Here we give the work function, density of states near the Fermi level and mean nearest-neighbour distance for 10 films with (110) faces that contain hafnium. These are calculated values, obtained with r2SCAN in VASP 6.6.1.

| crystal | crystal structure | film | work function (eV) | DOS within 0.2 eV of the Fermi level (states/eV per atom) | mean nearest-neighbour distance (Å) |
|---|---|---|---|---|---|
| HfTaB2(110) | P4/mmm | 4.7 Å | 4.891 | 0.5 | 2.286 |
| HfRu(110) | CsCl type | 9.1 Å | 4.479 | 0.6 | 2.718 |
| Hf2Ni3Si4(110) | Cmce | 7.2 Å | 4.457 | 0.5 | 2.358 |
| HfTiNbC3(110) | I4mm | 8.9 Å | 3.830 | 0.2 | 2.157 |
| HfNbC2(110) | P4/mmm | 9.1 Å | 3.484 | 0.2 | 2.197 |
| HfAl(110) | Cmcm | 12.3 Å | 3.205 | 0.8 | 2.726 |
| HfTiCN(110) | P4/mmm | 8.8 Å | 3.031 | 0.2 | 2.135 |
| SrHf5(110) | P2/m | 8.3 Å | 2.988 | 1.2 | 2.966 |
| ZrHf2CN2(110) | I4mm | 9.1 Å | 2.367 | 0.2 | 2.188 |
| HfTiN2(110) | P4/mmm | 6.6 Å | 2.318 | 0.4 | 2.132 |

Where the mean nearest-neighbour distance is larger, the density of states near the Fermi level is usually higher too. Compare HfNbC2(110) and HfTiN2(110). The mean nearest-neighbour distance of HfNbC2(110) (2.197 Å) is larger than that of HfTiN2(110) (2.132 Å), but the density of states near the Fermi level of HfNbC2(110) (0.2 states/eV per atom) is lower than that of HfTiN2(110) (0.4 states/eV per atom). At the two ends of the mean nearest-neighbour distance range stand SrHf5(110), at the top with 2.966 Å, and HfTiN2(110), at the bottom with 2.132 Å.